This file holds band gaps for 8 crystals of space group F-43m that contain oxygen. The values come from AM05 calculations run in VASP. Before these calculations, all structures had been relaxed with PBE. The column for mean atomic mass is taken from the formula. No calculation was needed for it.

| crystal | band gap (eV) | mean atomic mass (u) |
|---|---|---|
| SrCaNbFeO6 | 0.0 | 37.24 |
| LaZnTlMoO6 | 1.4 | 60.06 |
| BaCaNbFeO6 | 0.0 | 42.22 |
| CaLaTlMoO6 | 1.6 | 57.53 |
| CaNbFePbO6 | 0.0 | 49.20 |
| LaMgTlMoO6 | 1.2 | 55.95 |
| LaTlCdMoO6 | 1.9 | 64.76 |
| LaMnTlMoO6 | 0.0 | 59.02 |

LaZnTlMoO6 and LaMnTlMoO6 have nearly the same mean atomic mass (60.06 u and 59.02 u). Their band gap differs clearly: 1.4 eV against 0.0 eV. Crystals with a higher mean atomic mass mostly have a larger band gap as well. There are exceptions. LaMnTlMoO6 is an exception. Its mean atomic mass is higher than that of LaMgTlMoO6 (59.02 u against 55.95 u). Yet its band gap is smaller: 0.0 eV against 1.2 eV. Of the crystals listed, 3 contain niobium. On average their band gap is 0.0 eV. The other crystals average 1.2 eV.